### Results for crystals of space group P4/mmm: density and formation energy

Listed below are the density and formation energy of 9 crystals of space group P4/mmm, each of them calculated at the PBE level with SIESTA 5.4.2.

```
crystal    density (g/cm³)  formation energy (eV/atom)
TaAl                10.258                       −0.22
Ti2AgPt             10.112                       −0.41
In3Au                9.032                       −0.07
TiNbPb2O6            8.255                       −2.31
Sr2SnPbO6            6.552                       −1.93
Zn2TeSe              6.514                       −0.27
KLaHf2Se6            5.963                       −1.40
Ca2TaSbO6            5.468                       −2.29
Ca2ZrHfO6            5.279                       −3.25
```

As a rough tendency, rather than a strict rule, the density is higher for those crystals whose formation energy is higher. The comparison between KLaHf2Se6 and TiNbPb2O6 does not fit this picture. The formation energy of KLaHf2Se6 is −1.40 eV/atom, higher than the −2.31 eV/atom of TiNbPb2O6, but the density of KLaHf2Se6 is lower, at 5.963 g/cm³ compared with 8.255 g/cm³. Of all the crystals listed, TaAl shows the highest density (10.258 g/cm³), while the lowest density belongs to Ca2ZrHfO6 (5.279 g/cm³). TiNbPb2O6 and Ca2TaSbO6 share almost the same formation energy (−2.31 eV/atom as against −2.29 eV/atom), and yet the density of TiNbPb2O6, 8.255 g/cm³, stands clearly apart from the 5.468 g/cm³ of Ca2TaSbO6. The mean density is 6.389 g/cm³ among the 4 crystals that contain oxygen and 8.376 g/cm³ among those that do not. With PBE, the calculated volumes generally exceed measured ones by a small margin, so that the densities are somewhat underestimated. It should be kept in mind that such calculations do not establish whether every one of these crystals can be synthesised, and some are known only as hypothetical structures.